Crystals that contain phosphorus: minimum direct gap and Young's modulus

The table lists the minimum direct gap and Young's modulus of 16 crystals that contain phosphorus, as calculated with PBE in Quantum ESPRESSO.

```
crystal,minimum direct gap (eV),Young's modulus (GPa)
B4P3N (P-43m),0.622,411.9
RuP2 (Pnnm),0.955,335.5
GaB3P4 (P-43m),0.402,257.6
Al2PN (P-4m2),1.646,161.3
Al3P2N (I-4m2),0.819,143.1
GaP (Pa-3),0.194,130.1
Al3BAs2P2 (Pmm2),0.704,126.8
AlGa4P5 (I-4),1.877,124.4
Al2GaP3 (P3m1),1.987,121.2
SrGa2P2 (P6_3/mmc),0.336,106.0
LiBeP (P4/nmm),1.595,104.8
Al4As3P (P-43m),1.387,104.5
Sr6BiPN2 (Fm-3m),0.447,89.0
NaLaPI (P4/mmm),0.310,59.1
ScAlP2 (P3m1),1.798,48.9
Li3P (P6/mmm),1.551,38.0
```

Among the crystals listed, the Young's modulus is highest for B4P3N at 411.9 GPa and lowest for Li3P at 38.0 GPa. No clear relation between the Young's modulus and the minimum direct gap is seen in this table. Averaged over the 3 crystals that contain boron, the Young's modulus is 265.4 GPa. Over the other crystals it is 120.5 GPa.